## Band gaps in a set of crystals that contain oxygen

Below are the band gaps of 10 crystals that contain oxygen. We calculated them with LDA (VWN), using FLEUR. The structures were relaxed beforehand with rev-vdW-DF2. One column is different: the mean atomic mass is taken from the formula, not from the calculations.

| crystal | structure | band gap (eV) | mean atomic mass (u) |
|---|---|---|---|
| CrAlCl2O2 | Pmm2 | 0.8 | 30.3 |
| MgGeO2 | P4mm | 1.4 | 32.2 |
| CrClO | Pmmn | 0.3 | 34.5 |
| MgSnO2 | P4mm | 1.6 | 43.8 |
| MgSn3O4 | P4mm | 1.2 | 55.6 |
| PbTiO3 | P4mm | 1.7 | 60.6 |
| Lu2Ge2O5 | P-3m1 | 0.6 | 63.9 |
| MgPbO2 | P4mm | 1.8 | 65.9 |
| SnPbO3 | P4mm | 0.9 | 74.8 |
| Tl2O | R-3m | 0.4 | 141.6 |

The band gap says little about the mean atomic mass here. The two do not follow each other in any clear way. The series MgGeO2 1.4 eV, MgSnO2 1.6 eV, MgPbO2 1.8 eV changes one element at a time, down a single group. The band gap grows steadily along it.